Calculated maximum zone-centre phonon frequency without LO shift, volume per atom and density of crystals that contain rubidium

The table lists the maximum zone-centre phonon frequency without LO shift, volume per atom and density of 12 crystals that contain rubidium. All values were calculated with PET-MAD-S 1.6 in UPET.

```
crystal,"max. phonon at Γ, no LO shift (cm⁻¹)",volume per atom (Å³),density (g/cm³)
Rb4VGaF12 (P-3m1),696,16.448,3.87
RbScF4 (P4/mbm),596,16.881,3.38
Rb2Ge2H5Br (P4/mmm),948,18.394,3.62
Rb2CaH4 (I4/mmm),1169,21.183,2.41
RbAu3S2 (C2/m),380,28.453,7.20
RbMg2AsS (I-4m2),404,30.420,2.63
RbH (P6_3/mmc),538,32.272,2.22
CsRbPb2Cl6 (P4/mmm),253,36.302,3.87
Rb5AuSe3 (P-62m),155,41.381,3.84
CsRbPb2Br6 (P4/mmm),164,41.614,4.44
RbSrBi (Imm2),111,43.287,4.89
Rb2CdPbI6 (P4/mmm),134,46.613,4.46
```

The density is highest for RbAu3S2 and lowest for RbH. The two values are 7.20 g/cm³ and 2.22 g/cm³. A higher maximum zone-centre phonon frequency without LO shift usually goes with a lower density in this table.

Rb4VGaF12 goes against this. Its maximum zone-centre phonon frequency without LO shift is higher than that of RbMg2AsS (696 cm⁻¹ against 404 cm⁻¹). Yet its density is higher (3.87 g/cm³ against 2.63 g/cm³). The 3 crystals that contain hydrogen have a mean density of 2.75 g/cm³. The rest average 4.29 g/cm³.